The table lists the Fermi velocity and mean nearest-neighbour distance of 8 crystals that contain lanthanum. All values were calculated with MS2 in GPAW.

```
crystal           mean Fermi velocity (×10⁵ m/s)  mean nearest-neighbour distance (Å)
LaHg (CsCl type)                           3.264                                 3.35
LaMg (CsCl type)                           3.658                                 3.41
LaAg2 (P6/mmm)                             4.298                                 2.94
LaAg (CsCl type)                           4.836                                 3.28
LaGa2 (P6/mmm)                             4.930                                 2.76
LaCu2 (P6/mmm)                             5.459                                 2.69
LaO (rock salt)                            7.395                                 2.56
LaS (rock salt)                            7.491                                 2.93
```

Crystals with a larger mean nearest-neighbour distance tend to have a lower Fermi velocity. LaS and LaCu2 are an exception. LaS has a larger mean nearest-neighbour distance than LaCu2 (2.93 Å and 2.69 Å), but a higher Fermi velocity (7.491 ×10⁵ m/s and 5.459 ×10⁵ m/s). The mean nearest-neighbour distance is largest for LaMg (3.41 Å) and smallest for LaO (2.56 Å). LaAg2 and LaS have nearly the same mean nearest-neighbour distance (2.94 Å and 2.93 Å) but clearly different Fermi velocity (4.298 ×10⁵ m/s and 7.491 ×10⁵ m/s).